# Computed density of states near the Fermi level and net spin moment per atom: films that contain nickel

For 9 films that contain nickel, density of states near the Fermi level and net spin moment per atom were calculated with vdW-DF-cx, using SIESTA. Atomic positions and cells were first relaxed with PBE.

| crystal | crystal structure | film | DOS within 0.2 eV of the Fermi level (states/eV per atom) | net moment per atom (μB) |
|---|---|---|---|---|
| Ni3Pt2(001) | C2/m | 12.6 Å | 1.611 | 0.583 |
| FeNi3(111) | Cu3Au type | 6.1 Å | 0.962 | 1.258 |
| Fe3Ni2(001) | Immm | 20.0 Å | 0.922 | 1.833 |
| NiO(001) | rock salt | 8.4 Å | 0.814 | 0.800 |
| NiPd(100) | Pmmn | 6.7 Å | 1.864 | 0.525 |
| CoNiPt(010) | Imm2 | 5.4 Å | 1.431 | 0.997 |
| NiPt(11-20) | WC type | 5.4 Å | 1.951 | 0.552 |
| FeNi(11-20) | WC type | 8.8 Å | 1.027 | 1.725 |
| Ni2Pd(11-20) | P-3m1 | 4.0 Å | 1.834 | 0.634 |

The density of states near the Fermi level and the net spin moment per atom tend to move in opposite directions: a higher density of states near the Fermi level mostly comes with a smaller net spin moment per atom. FeNi(11-20) does not fit this trend. Its density of states near the Fermi level is higher than that of NiO(001) (1.027 states/eV per atom against 0.814 states/eV per atom), yet its net spin moment per atom is larger (1.725 μB against 0.800 μB). Of all crystals here, NiPt(11-20) has the highest density of states near the Fermi level and NiO(001) the lowest. Among the 3 crystals that contain iron, the mean density of states near the Fermi level is 0.970 states/eV per atom. Among the others it is 1.584 states/eV per atom.